This exercise uses calculated data for 15 films with (11-20) faces that contain carbon. The table gives work function and density of states near the Fermi level, obtained with PBE in VASP 6.6.1.

| crystal | crystal structure | film | work function (eV) | DOS within 0.2 eV of the Fermi level (states/eV per atom) |
|---|---|---|---|---|
| WC(11-20) | WC type | 8.8 Å | 4.667 | 0.396 |
| Mo5P2C3(11-20) | – | 7 Å, P at the surface | 4.476 | 0.582 |
| MoC(11-20) | WC type | 8.7 Å | 4.250 | 0.465 |
| TaC(11-20) | P6_3/mmc | 7.4 Å | 4.154 | 0.549 |
| WMoC(11-20) | R3m | 7.5 Å | 4.132 | 0.730 |
| Ta5Nb5Si3C2(11-20) | – | 8 Å, C at the surface | 4.127 | 0.831 |
| Nb3CN2(11-20) | P-6m2 | 9.0 Å | 4.037 | 0.520 |
| Ta2SeC(11-20) | P-6m2 | 4.8 Å | 3.965 | 0.620 |
| HfNbC2(11-20) | P-6m2 | 8.0 Å | 3.741 | 0.525 |
| TiNbAlC(11-20) | P-6m2 | 4.6 Å | 3.736 | 0.712 |
| Ti3NbAl2C2(11-20) | P3m1 | 4.6 Å | 3.734 | 0.787 |
| GePb4C3(11-20) | P3m1 | 5.9 Å | 3.515 | 0.352 |
| HfTiCN(11-20) | R3m | 4.7 Å | 3.496 | 0.346 |
| ZrHfCN(11-20) | R3m | 4.9 Å | 3.300 | 0.413 |
| Zr2CN(11-20) | R-3m | 6.6 Å | 3.213 | 0.517 |

We look for a trend between the work function and the density of states near the Fermi level. This table shows none. Of the crystals in the table, 5 contain niobium. Their average density of states near the Fermi level is 0.675 states/eV per atom. For the remaining crystals the average is 0.497 states/eV per atom. Two crystals can match in the work function and still differ in the density of states near the Fermi level. For TaC(11-20) and Ta5Nb5Si3C2(11-20) the work functions are 4.154 eV and 4.127 eV. The densities of states near the Fermi level are 0.549 states/eV per atom and 0.831 states/eV per atom.